**Survey of crystals of space group P-4m2: density and lattice parameter a**

Each of the 17 crystals of space group P-4m2 in the table has its density and lattice parameter a from a calculation with revTPSS, run in VASP 6.6.1.

```
crystal,density (g/cm³),a (Å)
In2SbAs,5.57,4.4801
ZnCdTe2,5.73,4.4432
In2SbP,5.24,4.4080
Ti2PdPtSiGe,8.16,4.1516
AlInP2,3.68,4.0187
AlBSb2,4.97,3.9993
Al2AsP,3.05,3.9470
Ga2AsP,4.73,3.9319
Zn3Ni3Au2,12.42,3.7109
LaNbO4,6.50,3.6303
InBP2,4.38,3.5639
LuNbO4,8.45,3.5268
TaAlO4,7.62,3.3970
NbAlO4,5.16,3.3909
GaAlN2,4.70,3.1519
B2AsN,4.81,2.9855
InBN2,6.34,2.9221
```

Of all entries, In2SbAs shows the largest lattice parameter a and InBN2 the smallest lattice parameter a. Knowing the density of a crystal here says little about its lattice parameter a.

For Ga2AsP and B2AsN, the densities almost match at 4.73 g/cm³ and 4.81 g/cm³, yet the lattice parameters a are clearly apart, 3.9319 Å against 2.9855 Å. The 3 crystals that contain nitrogen have a mean lattice parameter a of 3.0198 Å, the others one of 3.9000 Å.